## Computed values of density of states near the Fermi level, distance to the site's neighbours and change in volume per atom for point defects in crystals that contain silicon

Using PBEsol in the unnamed plane-wave code, the density of states near the Fermi level, distance to the site's neighbours and change in volume per atom were calculated for 9 point defects in crystals that contain silicon, and these values make up the table below.

<table>
<tr><th>crystal</th><th>crystal structure</th><th>defect</th><th>DOS within 0.4 eV of the Fermi level (states/eV per atom)</th><th>mean distance to neighbours (Å)</th><th>change in volume (%)</th></tr>
<tr><td>TaSi4C5</td><td>R3m</td><td>5% B</td><td>0.225</td><td>1.9495</td><td>1.04</td></tr>
<tr><td>NiSi2</td><td>fluorite</td><td>Bi-doped, cell of 24 atoms</td><td>0.321</td><td>2.5181</td><td>5.91</td></tr>
<tr><td>ZrTi3Si8</td><td>Amm2</td><td>12.5% Ge</td><td>0.291</td><td>2.5417</td><td>1.56</td></tr>
<tr><td>ZrPtSi2</td><td>Pmn2_1</td><td>Cu-doped, cell of 32 atoms</td><td>0.337</td><td>2.5619</td><td>-0.58</td></tr>
<tr><td>Pt2Si3</td><td>P6_3/mmc</td><td>As-doped, cell of 40 atoms</td><td>0.313</td><td>2.6847</td><td>0.70</td></tr>
<tr><td>HfSi2</td><td>Cmcm</td><td>Sb-doped, cell of 30 atoms</td><td>0.305</td><td>2.7818</td><td>2.07</td></tr>
<tr><td>ZrTiSi2Ge2</td><td>C2</td><td>8.33% Al</td><td>0.372</td><td>2.8039</td><td>0.57</td></tr>
<tr><td>TiSi2</td><td>Fddd</td><td>Bi-doped, cell of 36 atoms</td><td>0.399</td><td>2.8981</td><td>3.96</td></tr>
<tr><td>Zr5Si3</td><td>P6_3/mcm</td><td>Sn-doped, cell of 32 atoms</td><td>0.535</td><td>2.9774</td><td>1.52</td></tr>
</table>

In most cases, the crystals with a larger distance to the site's neighbours are also the ones whose density of states near the Fermi level is higher, so the two properties tend to rise together. Not all crystals fit this pattern, as the case of Sb-doped HfSi2 and Bi-doped NiSi2 shows: the distance to the site's neighbours of Sb-doped HfSi2 is larger (2.7818 Å against 2.5181 Å), while its density of states near the Fermi level is lower (0.305 states/eV per atom against 0.321 states/eV per atom). Of all the crystals in the table, Sn-doped Zr5Si3 has the highest density of states near the Fermi level at 0.535 states/eV per atom, while TaSi4C5 with 5% B has the lowest density of states near the Fermi level at 0.225 states/eV per atom.